Films that contain magnesium: band gap and electron affinity

The table lists the band gap and electron affinity of 15 films that contain magnesium, calculated with HSE06@PBE in GPAW. Structures come from an earlier relaxation with r2SCAN.

```
crystal           crystal structure    film  band gap (eV)  electron affinity (eV)
Mg2Ge(111)             antifluorite  14.7 Å           0.85                   2.621
MgCdHgTe3(010)                 Imm2   9.2 Å           1.99                   3.743
MgPbTeSe(11-20)                 R3m   8.5 Å           2.13                   3.291
MgAl2C2(10-11)                P-3m1  10.5 Å           2.35                   1.712
Mg3ZnCd2Te6(010)                 Cm  13.6 Å           2.49                   3.446
Mg2SeS(100)                    Pmmn   7.5 Å           2.53                   3.305
MgHgTeSe(11-20)                 R3m   4.4 Å           2.82                   3.303
MgBeHgS3(11-20)                P3m1   7.7 Å           2.90                   3.546
MgZn2Se3(010)                  Imm2  12.2 Å           2.94                   3.751
Mg4Se3S(11-20)                P-6m2  11.1 Å           3.09                   2.845
MgCdS2(11-20)                  P3m1  12.2 Å           3.25                   3.654
MgC2(001)                    I4/mmm  11.2 Å           3.55                   4.106
MgZn4S5(100)                   Imm2   7.6 Å           3.78                   3.170
MgS(001)                  rock salt  15.5 Å           3.88                   2.260
BaMgC2O6(11-20)                R-3m   5.0 Å           5.76                   2.097
```

No clear trend connects electron affinity with band gap in this table.